**Formation energy and elastic constant C44 of crystals of space group R-3m**

Calculations with PET-OMat-S in UPET 0.3.1 give the formation energy and elastic constant C44 shown here. The set holds 9 crystals of space group R-3m.

| crystal | formation energy (eV/atom) | C44 (GPa) |
|---|---|---|
| Rh4SiAs | -0.57 | 100.1 |
| ZrMoN2 | -1.00 | 184.7 |
| NbMn | 0.29 | 29.1 |
| AgAu4 | -0.03 | 9.5 |
| CoRuMo4 | 0.62 | 29.4 |
| NbCr4C5 | 0.04 | 155.8 |
| CdSnSeS | -0.45 | 23.7 |
| Sc4GaPt3 | -1.07 | 21.9 |
| TiAl4Co | -0.04 | 81.5 |

No clear link between elastic constant C44 and formation energy appears here. CoRuMo4 has the highest formation energy in the table, at 0.62 eV/atom. Sc4GaPt3 has the lowest formation energy, at -1.07 eV/atom.